# Table of density and mean nearest-neighbour distance for crystals of space group P4/nmm

This table covers 14 crystals of space group P4/nmm. For each it gives density and mean nearest-neighbour distance, as calculated with PBE using CP2K 2026.2.

\begin{tabular}{lrr}
\hline
crystal & density (g/cm³) & mean nearest-neighbour distance (Å) \\
\hline
TiCu & 6.35 & 2.6164 \\
TiInN2 & 6.84 & 2.1299 \\
LaIr2As2 & 11.68 & 2.6572 \\
LaHS & 5.22 & 2.6547 \\
LiZnSb & 5.05 & 2.8187 \\
IrOsGe & 16.09 & 2.5457 \\
BaO & 5.70 & 2.5990 \\
NiPdGe & 9.35 & 2.4298 \\
FeAgAs & 8.42 & 2.4609 \\
WS3 & 3.57 & 2.2256 \\
SrNi2As2 & 6.66 & 2.6003 \\
WSe3 & 4.63 & 2.3579 \\
NbAg & 9.09 & 2.8079 \\
As2Te2O & 5.94 & 2.5255 \\
\hline
\end{tabular}

At 16.09 g/cm³, the density of IrOsGe is the highest here. The density of WS3, 3.57 g/cm³, is the lowest. The density and the mean nearest-neighbour distance show no clear relation here.